# Crystals of space group F-43m, calculated minimum direct gap and volume per atom

This table holds calculated minimum direct gap and volume per atom for 9 crystals of space group F-43m. The method was rev-vdW-DF2, and the program was CP2K. The mean atomic mass was not computed in these runs. It is set by the composition.

| crystal | minimum direct gap (eV) | volume per atom (Å³) | mean atomic mass (u) |
|---|---|---|---|
| CsRbTlBiCl6 | 1.9 | 37.34 | 84.4 |
| CsRbTlSbCl6 | 1.3 | 36.10 | 75.7 |
| CsRbYTlCl6 | 4.0 | 35.96 | 72.4 |
| CsRbScTlCl6 | 3.3 | 33.22 | 68.0 |
| Li2CuSb | 0.7 | 16.09 | 49.8 |
| BaSrZrTiO6 | 2.3 | 13.63 | 46.0 |
| HfSiO4 | 4.4 | 23.03 | 45.1 |
| SnSiO4 | 2.7 | 22.69 | 35.1 |
| KClO4 | 4.6 | 17.51 | 23.1 |

In most cases, where the mean atomic mass is higher, the volume per atom is larger. Li2CuSb goes against this. Its mean atomic mass is higher than that of HfSiO4 (49.8 u against 45.1 u). Yet its volume per atom is smaller (16.09 Å³ against 23.03 Å³). Mean volume per atom: 35.66 Å³ for the 4 crystals that contain rubidium, 18.59 Å³ for the others.